### Table of maximum atomic spin moment, degree of spin polarisation near the Fermi level and Fermi velocity for crystals of the CsCl type

The table below holds the maximum atomic spin moment, degree of spin polarisation near the Fermi level and Fermi velocity of 12 crystals of the CsCl type. All values were calculated with LDA in VASP.

```
crystal  max. spin moment of an atom (μB)  degree of spin polarisation (%)  mean Fermi velocity (×10⁵ m/s)
CoPd                                  1.8                             80.8                           2.363
FePd                                  2.9                             85.5                           2.711
ErCd                                  2.3                             88.9                           0.678
CoSi                                  0.2                             28.2                           2.724
TmHg                                  1.2                             89.4                           0.741
GdSc                                  6.8                              2.6                           3.131
FeNi                                  2.5                             80.6                           2.405
AlFe                                  0.7                             60.0                           3.284
TmZn                                  1.2                             89.0                           0.698
CoRh                                  1.5                             26.7                           2.626
TmCd                                  1.2                             88.1                           0.719
MnAl                                  1.7                             80.6                           2.766
```

Crystals with a higher degree of spin polarisation near the Fermi level tend to have a lower Fermi velocity. A counterexample is MnAl, whose degree of spin polarisation near the Fermi level of 80.6 % is higher than the 26.7 % of CoRh, while its Fermi velocity, 2.766 ×10⁵ m/s, is higher than the 2.626 ×10⁵ m/s found for CoRh. The Fermi velocity of AlFe, 3.284 ×10⁵ m/s, is the highest in the table, and that of ErCd, 0.678 ×10⁵ m/s, is the lowest. The series TmZn 0.698 ×10⁵ m/s, TmCd 0.719 ×10⁵ m/s, TmHg 0.741 ×10⁵ m/s changes one element down a group, and the Fermi velocity increases at each step. A mean Fermi velocity of 0.719 ×10⁵ m/s holds for the 3 crystals that contain thulium, and one of 2.521 ×10⁵ m/s for the others.